### Computed maximum atomic spin moment and maximum gap near the Fermi level of point defects in crystals that contain strontium

This table holds 6 point defects in crystals that contain strontium. Its columns give the maximum atomic spin moment and maximum gap near the Fermi level. All values came from SCAN calculations in VASP 6.6.1. A prior relaxation with PBE supplied the crystal structures.

| crystal | crystal structure | defect | max. spin moment of an atom (μB) | max. gap near the Fermi level (eV) |
|---|---|---|---|---|
| SrTiO3 | Cm | 16.7% V, +0.75% biaxial strain in the (11-20) plane | 0.9 | 1.1 |
| Sr4Se3S | R-3m | Bi-doped, cell of 32 atoms | 0.5 | 1.5 |
| SrMg2N2 | P-3m1 | C-doped, cell of 30 atoms | 0.3 | 1.6 |
| BaSr2Ti2SnO9 | P3m1 | Ti vacancy (site 2 of 2), cell of 29 atoms | 0.6 | 1.9 |
| Sr2TiO4 | Fmmm | Sr vacancy, −2% biaxial strain in the (110) plane, cell of 34 atoms | 0.2 | 2.3 |
| SrTi2PbO6 | Pmm2 | O vacancy (site 1 of 4), cell of 29 atoms | 0.0 | 2.6 |

A larger maximum gap near the Fermi level generally went with a smaller maximum atomic spin moment. This was a tendency, not a strict rule. The tendency failed for the Ti vacancy in BaSr2Ti2SnO9 and Bi-doped Sr4Se3S. The Ti vacancy in BaSr2Ti2SnO9 had a larger maximum gap near the Fermi level (1.9 eV against 1.5 eV). But its maximum atomic spin moment of 0.6 μB was larger than the 0.5 μB of Bi-doped Sr4Se3S. The maximum gap near the Fermi level ranged from 1.1 eV for SrTiO3 with 16.7% V to 2.6 eV for the O vacancy in SrTi2PbO6.